This table holds calculated values, not measured ones: the band gap, volume per atom and density of 18 crystals of two elements, obtained with PBE+D3 in SIESTA. I did not calculate the mean atomic mass. It comes directly from the chemical formula.

```
crystal    structure  band gap (eV)  volume per atom (Å³)  mean atomic mass (u)  density (g/cm³)
BeS      zinc blende          3.131                 14.12                  20.5              2.4
LiF        rock salt          9.018                  8.14                  13.0              2.6
NaF        rock salt          6.214                 12.62                  21.0              2.8
BP          wurtzite          1.165                 11.85                  20.9              2.9
MgSe        wurtzite          2.734                 26.47                  51.6              3.2
MgO        rock salt          4.507                  9.53                  20.2              3.5
GaS              R3m          1.573                 22.13                  50.9              3.8
ZnS           P6_3mc          2.403                 19.87                  48.7              4.1
GeO2          P3_221          2.899                 13.62                  34.9              4.3
MgTe       rock salt          0.410                 26.33                  76.0              4.8
AsI3             R-3          1.912                 36.48                 113.9              5.2
TeSe              C2          0.171                 29.61                 103.3              5.8
GeO2        P4_2/mnm          0.705                  9.90                  34.9              5.9
Sb2Te3          R-3m          0.000                 33.06                 125.3              6.3
Sn3N4          Fd-3m          0.000                 13.92                  58.9              7.0
AuBr        P4_2/ncm          1.454                 26.25                 138.4              8.8
Pb2O3           Cmcm          0.721                 15.93                  92.5              9.6
HgO           P3_221          0.628                 15.98                 108.3             11.2
```

Of all the crystals here, AsI3 has the largest volume per atom (36.48 Å³), while LiF has the smallest (8.14 Å³). On the whole, the mean atomic mass is higher where the volume per atom is larger, though not in every case. The tendency does not hold for MgSe and HgO. The volume per atom of MgSe is 26.47 Å³ and that of HgO is 15.98 Å³, but the mean atomic mass of MgSe, 51.6 u, is lower than the 108.3 u of HgO. Of the crystals in the table, 3 contain tellurium. Their mean volume per atom is 29.67 Å³, while the others average 17.12 Å³. MgTe and AuBr have nearly the same volume per atom, 26.33 Å³ and 26.25 Å³, but clearly different mean atomic masses: 76.0 u and 138.4 u.

Measured band gaps are usually larger than those calculated with PBE+D3.